## Computed maximum zone-centre phonon frequency without LO shift, volume per atom and Young's modulus across crystals of three elements

Listed below are the maximum zone-centre phonon frequency without LO shift, volume per atom and Young's modulus of 10 crystals of three elements. The numbers come from calculations with PET-MAD-S 1.6+D3(BJ) as the method and UPET as the code.

```
crystal                max. phonon at Γ, no LO shift (cm⁻¹)  volume per atom (Å³)  Young's modulus (GPa)
Sc4GaN5 (I4/mmm)                                     710.16                  10.8                  386.7
Sc5InN6 (C2/m)                                       664.31                  11.4                  361.8
YSc2N3 (P-3m1)                                       644.93                  12.2                  349.7
ScInO3 (R32)                                         636.26                  12.1                  203.6
GaIn4N5 (R3m)                                        674.51                  14.6                  153.1
ZrPtGe (half-Heusler)                                210.20                  19.3                  146.6
In5As3P2 (Imm2)                                      325.98                  26.9                   68.5
Re3S4Cl (P-1)                                        388.81                  20.3                   51.3
BiSbTe3 (P2/m)                                       168.33                  34.0                   39.7
H6Se4C13 (P-1)                                      3222.97                  13.9                   10.3
```

The Young's modulus spans from 10.3 GPa for H6Se4C13 to 386.7 GPa for Sc4GaN5. The volume per atom and the Young's modulus move mostly in opposite directions: a larger volume per atom usually goes with a lower Young's modulus. The tendency does not hold for In5As3P2 compared with H6Se4C13. With 26.9 Å³ its volume per atom is larger than the 13.9 Å³ of H6Se4C13, while its Young's modulus of 68.5 GPa is higher than 10.3 GPa. If only the 4 crystals that contain scandium are taken, the mean Young's modulus is 325.4 GPa. For the crystals that remain it is 78.2 GPa.